I computed the band gaps of 13 crystals of space group C2/m at the rSCAN level with VASP 6.6.1, and the table below summarizes the values. The structures used here are those obtained from an earlier relaxation with PBEsol. The column with the mean atomic mass is determined by the formula of each crystal rather than by the calculations.

| crystal | band gap (eV) | mean atomic mass (u) |
|---|---|---|
| Sr2ZrSnO6 | 4.59 | 48.12 |
| NaCrO2 | 2.58 | 26.75 |
| LiCrO2 | 2.55 | 22.73 |
| KCrO2 | 2.50 | 30.77 |
| NaLi2Rh3O6 | 1.72 | 36.80 |
| Na2LiRh3O6 | 1.67 | 38.14 |
| Rb2LuYMg8Sb8 | 0.57 | 80.17 |
| TaNbAl6 | 0.00 | 54.47 |
| Ir3RuSi8 | 0.00 | 75.20 |
| Tl2PbSe3 | 0.00 | 142.15 |
| CdPd2Pt | 0.00 | 130.08 |
| CsSrFe4As4 | 0.00 | 74.36 |
| SrCaAu4As4 | 0.00 | 121.53 |

As a rule, though with some exceptions, I find a smaller band gap for crystals whose mean atomic mass is higher. This does not hold for Sr2ZrSnO6 and KCrO2. Although the mean atomic mass of Sr2ZrSnO6 is higher (48.12 u compared with 30.77 u), its band gap of 4.59 eV is larger than the 2.50 eV of KCrO2. The 6 crystals that contain oxygen have a mean band gap of 2.60 eV, compared with 0.08 eV for the others.